### Band gap, density of states near the Fermi level and volume per atom of crystals that contain magnesium

The table lists band gap, density of states near the Fermi level and volume per atom for 9 crystals that contain magnesium, calculated with LDA in the unnamed code.

```
crystal               band gap (eV)  DOS within 0.2 eV of the Fermi level (states/eV per atom)  volume per atom (Å³)
Mg4Bi2Se (P4/mmm)              0.00                                                       0.37                 26.98
Mg4Sb2Se (P4/mmm)              0.00                                                       0.38                 25.59
Mg2Sn (antifluorite)           0.00                                                       0.08                 24.66
Mg4P2Se (P4/mmm)               0.00                                                       0.43                 20.59
MgSc4Al2Cd (R-3m)              0.00                                                       0.72                 19.46
MgTi (R-3m)                    0.00                                                       0.69                 17.79
MgZn (WC type)                 0.00                                                       0.30                 17.01
CaMg5GeSnO2 (Amm2)             0.00                                                       0.11                 15.93
MgNbAl2O6 (R32)                0.00                                                       0.47                  9.09
```

In this table, density of states near the Fermi level and volume per atom show no clear relation to each other. Averaged over the 3 crystals that contain selenium, the volume per atom is 24.39 Å³, while the remaining crystals average 17.32 Å³.